Listed here are 8 crystals of space group P-4m2 together with their elastic constant C33, transverse speed of sound and elastic constant C11, each obtained from a SevenNet-l3i5 calculation in SevenNet.

```
crystal     C33 (GPa)  transverse speed of sound (km/s)  C11 (GPa)
MnCo4Ni3        244.5                              3.19      223.2
Y2O3            203.0                              2.94      193.8
TiAlAs2          99.7                              1.84       82.9
Al2SbAs          87.2                              2.44       88.6
In2AsP           81.7                              2.31       88.0
In6SbAs2P3       77.1                              2.21       81.2
GaInBi2          47.4                              1.20       55.5
LiInSe2          42.0                              1.82       59.2
```

Crystals with a higher transverse speed of sound tend to have a higher elastic constant C11 as well, though the trend is not strict. Compare In6SbAs2P3 with TiAlAs2. The former has the higher transverse speed of sound, 2.21 km/s against 1.84 km/s, but its elastic constant C11 is lower, 81.2 GPa against 82.9 GPa.